### Elastic constant C13 and basal-plane Drude plasma energy for a set of crystals that contain copper

Calculated values of elastic constant C13 and basal-plane Drude plasma energy are reported here for 9 crystals that contain copper. All calculations used PBEsol as implemented in the unnamed code.

<table>
<tr><th>crystal</th><th>structure</th><th>C13 (GPa)</th><th>basal-plane Drude plasma energy (eV)</th></tr>
<tr><td>SrZnCuGe2</td><td>I-4m2</td><td>47.2</td><td>5.038</td></tr>
<tr><td>Al3CuAg</td><td>P3m1</td><td>57.4</td><td>6.173</td></tr>
<tr><td>Ti2AlCu</td><td>I4/mmm</td><td>117.1</td><td>5.477</td></tr>
<tr><td>Ti2CuRh</td><td>P4/mmm</td><td>161.4</td><td>4.462</td></tr>
<tr><td>TaAlCoCu</td><td>P4mm</td><td>148.3</td><td>5.229</td></tr>
<tr><td>Al2NiCu</td><td>P4/mmm</td><td>133.4</td><td>6.858</td></tr>
<tr><td>Ti2CuRu</td><td>P4mm</td><td>134.1</td><td>3.911</td></tr>
<tr><td>Ni3CuSn2</td><td>P6/mmm</td><td>78.9</td><td>3.175</td></tr>
<tr><td>ScCu2</td><td>I4/mmm</td><td>88.7</td><td>4.914</td></tr>
</table>

- Ti2CuRh has the highest elastic constant C13, at 161.4 GPa. SrZnCuGe2 has the lowest, at 47.2 GPa.
- No clear relation between elastic constant C13 and basal-plane Drude plasma energy is seen in this table.
- Averaged over the 3 entries that contain titanium, the elastic constant C13 is 137.5 GPa, compared with 92.3 GPa for the rest.